### Computed mean nearest-neighbour distance and density of states near the Fermi level for a set of crystals of space group P-3m1

The mean nearest-neighbour distance and density of states near the Fermi level given here for 6 crystals of space group P-3m1 were obtained by calculation, with vdW-DF-cx as the method and SIESTA 5.4.2 as the code.

| crystal | mean nearest-neighbour distance (Å) | DOS within 0.2 eV of the Fermi level (states/eV per atom) |
|---|---|---|
| BaGa2H2 | 1.905 | 0.05 |
| Li2TaO2 | 1.924 | 0.18 |
| Al3Cu2 | 2.481 | 0.28 |
| InCu2 | 2.592 | 0.30 |
| Cu2Rh | 2.542 | 0.82 |
| YBr | 2.898 | 1.32 |

Of the crystals in the table, YBr has the largest mean nearest-neighbour distance, at 2.898 Å, and BaGa2H2 the smallest mean nearest-neighbour distance, at 1.905 Å. Across the table, crystals with a higher density of states near the Fermi level mostly have a larger mean nearest-neighbour distance as well, although the link is not strict. Not every pair fits the tendency. The density of states near the Fermi level of Cu2Rh (0.82 states/eV per atom) is higher than that of InCu2 (0.30 states/eV per atom), but the mean nearest-neighbour distance of Cu2Rh, 2.542 Å, is smaller than the 2.592 Å found for InCu2.